## Degree of spin polarisation near the Fermi level and net spin moment per atom across crystals that contain europium

Here we report the degree of spin polarisation near the Fermi level and net spin moment per atom for 6 crystals that contain europium, all calculated with PBEsol using PySCF 2.15.1.

| crystal | structure | degree of spin polarisation (%) | net moment per atom (μB) |
|---|---|---|---|
| EuSe | rock salt | 96.68 | 3.50 |
| Eu2TeS | P4/mmm | 95.81 | 3.50 |
| EuAgSb | P6_3/mmc | 69.62 | 2.34 |
| EuAuSb | P6_3/mmc | 68.27 | 2.34 |
| EuZn2Sb2 | P-3m1 | 38.71 | 1.40 |
| EuAl2Si2 | P-3m1 | 34.94 | 1.39 |

In most cases, a crystal whose degree of spin polarisation near the Fermi level is higher also has a larger net spin moment per atom.